# Mean nearest-neighbour distance and band gap of crystals of space group Pmc2_1

Using PBE+D3(BJ) in GPAW 26.7.0, we calculated the mean nearest-neighbour distance and band gap of 10 crystals of space group Pmc2_1, and the results are listed below. Unlike the other columns, the mean atomic mass comes straight from the formula rather than from the calculations.

| crystal | mean atomic mass (u) | mean nearest-neighbour distance (Å) | band gap (eV) |
|---|---|---|---|
| Sb2SeSI2 | 101 | 2.763 | 1.3 |
| Sn2SeS3 | 69 | 2.603 | 0.7 |
| WMoTeSe3 | 107 | 2.558 | 0.7 |
| W2TeS3 | 99 | 2.458 | 0.7 |
| W2SeS3 | 90 | 2.427 | 0.8 |
| Mo2SeS3 | 61 | 2.419 | 0.7 |
| LiHS | 13 | 1.718 | 3.4 |
| SeO2 | 37 | 1.709 | 3.5 |
| SO2 | 21 | 1.537 | 4.1 |
| LiHO | 8 | 1.312 | 4.7 |

There is a general tendency for the band gap to be smaller in crystals whose mean nearest-neighbour distance is larger. Exceptions exist. For Sb2SeSI2, the mean nearest-neighbour distance is 2.763 Å and the band gap 1.3 eV, for Mo2SeS3 they are 2.419 Å and 0.7 eV, so the mean nearest-neighbour distance of Sb2SeSI2 is larger while its band gap is larger. On average, the band gap is 4.1 eV for the 3 crystals that contain oxygen, and 1.2 eV for the others.